**Table of mean nearest-neighbour distance, maximum zone-centre phonon frequency without LO shift and minimum optical phonon frequency for crystals that contain germanium**

Listed here are 10 crystals that contain germanium with their mean nearest-neighbour distance, maximum zone-centre phonon frequency without LO shift and minimum optical phonon frequency, all calculated with Tersoff using LAMMPS.

| crystal | mean nearest-neighbour distance (Å) | max. phonon at Γ, no LO shift (cm⁻¹) | min. optical phonon at Γ (cm⁻¹) |
|---|---|---|---|
| SiGe5 (P-3m1) | 2.423 | 427 | 54 |
| SiGe9 (I-4m2) | 2.436 | 432 | 82 |
| Si7Ge5 (P3m1) | 2.378 | 521 | 60 |
| Si5Ge (P2/m) | 2.358 | 530 | 118 |
| Si7Ge (Cm) | 2.356 | 530 | 143 |
| SiGe7 (Amm2) | 2.425 | 419 | 110 |
| Si3Ge (Pmn2_1) | 2.363 | 524 | 135 |
| Si7Ge (P-43m) | 2.359 | 527 | 203 |
| SiGe (Pmma) | 2.382 | 511 | 180 |
| SiGe7 (P-43m) | 2.425 | 411 | 157 |

The maximum zone-centre phonon frequencies without LO shift and mean nearest-neighbour distances broadly run in opposite directions: crystals with a higher maximum zone-centre phonon frequency without LO shift mostly show a smaller mean nearest-neighbour distance. SiGe9 is an exception: its maximum zone-centre phonon frequency without LO shift is higher than that of SiGe7 (Amm2) (432 cm⁻¹ against 419 cm⁻¹), yet its mean nearest-neighbour distance is larger (2.436 Å against 2.425 Å). At 2.436 Å, the mean nearest-neighbour distance of SiGe9 is the largest in the table. The mean nearest-neighbour distance of Si7Ge (Cm), at 2.356 Å, is the smallest.